Summary of bulk modulus, Grüneisen parameter and formation energy for crystals of space group Im-3m that contain osmium

The table lists the bulk modulus, Grüneisen parameter and formation energy of 8 crystals of space group Im-3m that contain osmium, calculated with PBEsol in VASP.

```
crystal   bulk modulus (GPa)  Grüneisen parameter at 300 K  formation energy (eV/atom)
Al4NiOs3              232.91                          1.89                      −0.457
Al4Co3Os              207.94                          1.71                      −0.566
Al4Ni3Os              193.07                          1.90                      −0.618
RuOs3Si4              306.65                          2.28                      −0.494
Al4CoOs3              237.27                          1.87                      −0.419
Ru3OsSi4              287.14                          2.22                      −0.642
Al4Ru3Os              229.12                          1.88                      −0.566
Al4RuOs3              246.82                          1.95                      −0.440
```

For Grüneisen parameter, the extremes were RuOs3Si4 at 2.28 and Al4Co3Os at 1.71. Where the bulk modulus was higher, the Grüneisen parameter was usually larger too. This did not hold for Al4CoOs3 and Al4Ni3Os. Al4CoOs3 had a higher bulk modulus (237.27 GPa, against 193.07 GPa for Al4Ni3Os), and yet its Grüneisen parameter was smaller: 1.87 against 1.90.